### Computed longitudinal speed of sound and Young's modulus for crystals that contain mercury

For 10 crystals that contain mercury, the table gives the longitudinal speed of sound and Young's modulus obtained from PBE calculations in VASP 6.6.1.

```json
[
  {"crystal": "HgBi2 (P6/mmm)", "longitudinal speed of sound (km/s)": 2.3, "Young's modulus (GPa)": 34.8},
  {"crystal": "CsHgIBr2 (P4/mmm)", "longitudinal speed of sound (km/s)": 2.4, "Young's modulus (GPa)": 20.6},
  {"crystal": "AlInHg (half-Heusler)", "longitudinal speed of sound (km/s)": 2.5, "Young's modulus (GPa)": 11.3},
  {"crystal": "TlHgCl3 (cubic perovskite)", "longitudinal speed of sound (km/s)": 2.7, "Young's modulus (GPa)": 23.7},
  {"crystal": "Hg4TeSeS2 (P3m1)", "longitudinal speed of sound (km/s)": 2.9, "Young's modulus (GPa)": 35.6},
  {"crystal": "Cd3Hg2Te5 (R3m)", "longitudinal speed of sound (km/s)": 2.9, "Young's modulus (GPa)": 33.7},
  {"crystal": "ZnCdHg2Te4 (Pmm2)", "longitudinal speed of sound (km/s)": 2.9, "Young's modulus (GPa)": 38.4},
  {"crystal": "ZnHgTeSe (P3m1)", "longitudinal speed of sound (km/s)": 3.2, "Young's modulus (GPa)": 44.9},
  {"crystal": "CdHg3SeS3 (Amm2)", "longitudinal speed of sound (km/s)": 3.2, "Young's modulus (GPa)": 41.6},
  {"crystal": "CdHgS2 (P3m1)", "longitudinal speed of sound (km/s)": 3.5, "Young's modulus (GPa)": 44.2}
]
```

Where the longitudinal speed of sound is higher, the Young's modulus is usually higher too. Compare AlInHg and HgBi2. Although the longitudinal speed of sound of AlInHg is higher (2.5 km/s against 2.3 km/s), its Young's modulus (11.3 GPa) is lower than the 34.8 GPa of HgBi2. Among these crystals, ZnHgTeSe has the highest Young's modulus, at 44.9 GPa, while AlInHg has the lowest, at 11.3 GPa. Of the entries, 3 contain selenium, and their mean Young's modulus is 40.7 GPa, compared with 29.5 GPa for the remaining crystals.